Results on density of states near the Fermi level and Fermi velocity for crystals that contain silicon

For 11 crystals that contain silicon, density of states near the Fermi level and Fermi velocity were calculated with FLEUR at the WC level, and the results are collected below. Before these calculations, all structures were relaxed with r2SCAN. The mean atomic mass is not a calculated result but follows from the formula.

| crystal | mean atomic mass (u) | DOS within 0.2 eV of the Fermi level (states/eV per atom) | mean Fermi velocity (×10⁵ m/s) |
|---|---|---|---|
| TiCoSi (half-Heusler) | 45.0 | 1.895 | 1.494 |
| CoSi (CsCl type) | 43.5 | 0.893 | 2.557 |
| Hf2SiC (Imm2) | 99.3 | 0.731 | 3.310 |
| Fe2PtSi (F-43m) | 83.7 | 0.704 | 3.769 |
| ZrHfSi2 (P4/mmm) | 81.5 | 0.249 | 3.811 |
| WMoSiC (Pmm2) | 80.0 | 0.470 | 3.852 |
| Ti2SiN (R-3m) | 34.5 | 0.661 | 4.053 |
| BaSi2 (CdI2 type) | 64.5 | 0.330 | 5.675 |
| CoSi2 (fluorite) | 38.4 | 0.343 | 7.490 |
| PdSi2 (fluorite) | 54.2 | 0.318 | 7.774 |
| SiSn (I-4m2) | 73.4 | 0.414 | 12.198 |

The highest Fermi velocity in the table belongs to SiSn, at 12.198 ×10⁵ m/s, and the lowest to TiCoSi, at 1.494 ×10⁵ m/s. With some exceptions, the crystals whose Fermi velocity is higher show a lower density of states near the Fermi level. The trend does not hold for SiSn and ZrHfSi2. Although SiSn has the higher Fermi velocity (12.198 ×10⁵ m/s against 3.811 ×10⁵ m/s), its density of states near the Fermi level is higher: 0.414 states/eV per atom against 0.249 states/eV per atom.